### A table of formation energy and band gap for crystals of space group Cc

We used GPAW 26.7.0 with PBEsol to calculate the formation energy and band gap of 7 crystals of space group Cc. The table shows what came out.

| crystal | formation energy (eV/atom) | band gap (eV) |
|---|---|---|
| Al2GaSb3 | -0.1261 | 0.9 |
| Cu2GeSe3 | -0.2306 | 0.0 |
| Al3As2P | -0.4781 | 1.3 |
| MgZn3Hg2Se6 | -0.6011 | 0.5 |
| CuGe2As3 | -0.0129 | 0.0 |
| Na4CuO3 | -1.0761 | 0.3 |
| LiSbSeS | -0.6903 | 0.0 |

Looking at the formation energy, the two ends are CuGe2As3 (-0.0129 eV/atom) and Na4CuO3 (-1.0761 eV/atom). In this table we could not see any clear relation between the band gap and the formation energy.